This table holds the electronic permittivity and formation energy of 13 crystals that contain iodine, calculated with PBE in VASP.

| crystal | structure | electronic relative permittivity | formation energy (eV/atom) |
|---|---|---|---|
| Cs4I3Br | Im-3m | 3.1 | -1.676 |
| CsLiI2 | P-3m1 | 3.4 | -1.393 |
| Na3CuI4 | P-43m | 3.2 | -1.035 |
| Ba2I2O | Cmmm | 4.2 | -2.072 |
| RbNaHI | P4mm | 2.8 | -0.781 |
| Cs3IO | P6_3/mmc | 3.4 | -1.315 |
| KTlI2 | P-3m1 | 3.8 | -1.166 |
| KNaHI | P4mm | 2.8 | -0.770 |
| KI | CsCl type | 3.2 | -1.522 |
| CsNaICl | R3m | 2.8 | -1.650 |
| BaIF | P4/nmm | 3.6 | -2.969 |
| CsK3I2Br2 | I4/mmm | 2.6 | -1.686 |
| Na3I2Cl | P-3m1 | 3.1 | -1.499 |

The electronic permittivity and the formation energy do not appear to be related in any clear way here. The electronic permittivity ranges from 2.6 for CsK3I2Br2 to 4.2 for Ba2I2O.